# Computed volume per atom and lattice parameter c for crystals with the rutile structure

Each row is one of 10 crystals with the rutile structure, and the columns give its volume per atom and lattice parameter c as calculated with PBE using Quantum ESPRESSO 7.5.

| crystal | volume per atom (Å³) | c (Å) |
|---|---|---|
| SnI2 | 45.549 | 4.707 |
| GeTe2 | 31.458 | 4.206 |
| Hf2N | 15.555 | 3.260 |
| ZrO2 | 13.073 | 3.264 |
| Ti2N | 12.409 | 3.034 |
| NbO2 | 11.957 | 2.919 |
| NiF2 | 11.480 | 3.097 |
| PdO2 | 11.249 | 3.205 |
| IrO2 | 10.917 | 3.183 |
| TiO2 | 10.669 | 2.965 |

Where the lattice parameter c is larger, the volume per atom is usually larger too. One pair that goes against it is PdO2 (lattice parameter c 3.205 Å, volume per atom 11.249 Å³) and Ti2N (lattice parameter c 3.034 Å, volume per atom 12.409 Å³). PdO2 has the larger lattice parameter c, yet its volume per atom is smaller. Likewise, IrO2 has a larger lattice parameter c than NbO2 (3.183 Å and 2.919 Å), while its volume per atom is smaller (10.917 Å³ and 11.957 Å³). The volume per atom ranges from 10.669 Å³ for TiO2 up to 45.549 Å³ for SnI2. The 5 crystals that contain oxygen have a mean volume per atom of 11.573 Å³, the others one of 23.290 Å³.